## Results for crystals of two elements: density of states near the Fermi level and Fermi velocity

This table covers 10 crystals of two elements. Their density of states near the Fermi level and Fermi velocity come from AM05 calculations run in SIESTA 5.4.2. The crystal structures were relaxed beforehand with PBE. Of the quantities shown, the mean atomic mass is the one set by the formula alone.

| crystal | structure | DOS within 0.2 eV of the Fermi level (states/eV per atom) | mean Fermi velocity (×10⁵ m/s) | mean atomic mass (u) |
|---|---|---|---|---|
| HfRh3 | Cu3Au type | 0.9 | 4.14 | 121.81 |
| TaAs2 | I4/mmm | 0.5 | 8.86 | 110.26 |
| TaC | rock salt | 0.3 | 9.60 | 96.48 |
| HfN | NiAs type | 0.3 | 6.66 | 96.25 |
| Al2Pd | antifluorite | 0.4 | 10.65 | 53.46 |
| NbC | rock salt | 0.4 | 8.09 | 52.46 |
| TaW2 | I4/mmm | 0.4 | 7.55 | 182.88 |
| VPd3 | Cu3Au type | 1.2 | 2.20 | 92.55 |
| ScPd3 | Cu3Au type | 0.6 | 3.91 | 91.05 |
| NiRu | P4/mmm | 1.4 | 3.50 | 79.88 |

Crystals with a higher Fermi velocity mostly have a lower density of states near the Fermi level. Compare TaAs2 with HfN: the Fermi velocity is 8.86 ×10⁵ m/s against 6.66 ×10⁵ m/s, while the density of states near the Fermi level is 0.5 states/eV per atom against 0.3 states/eV per atom, so TaAs2 has the higher density of states near the Fermi level despite the higher Fermi velocity.